Calculations with r2SCAN in the unnamed plane-wave code provided the minimum direct gap, volume per atom and effective electron mass of 7 crystals that contain gallium, which are presented in the following table.

```
crystal	structure	minimum direct gap (eV)	volume per atom (Å³)	electron mass (mₑ)
GaIn4As2P3	I-4m2	0.69	25.672	0.1
AlGaSbP	Pmm2	0.73	24.498	0.2
YGa2N3	Cmcm	1.20	11.521	0.4
SrAlGaSe4	P4/nbm	2.60	27.111	0.3
AlGa2BiO6	Cm	3.01	11.921	0.9
YAlGa2O6	Cm	3.72	11.538	0.3
YGaO3	R-3c	4.94	10.955	0.5
```

The minimum direct gap ranges from 0.69 eV for GaIn4As2P3 to 4.94 eV for YGaO3. For most pairs of crystals in the table, the one with the larger effective electron mass also has the larger minimum direct gap.

YGa2N3 and YAlGa2O6 go against this tendency. YGa2N3 has the larger effective electron mass of the two (0.4 mₑ against 0.3 mₑ). Yet its minimum direct gap is smaller: 1.20 eV against 3.72 eV. Crystals that contain oxygen, 3 in number, show a mean minimum direct gap of 3.89 eV, while the others show 1.30 eV.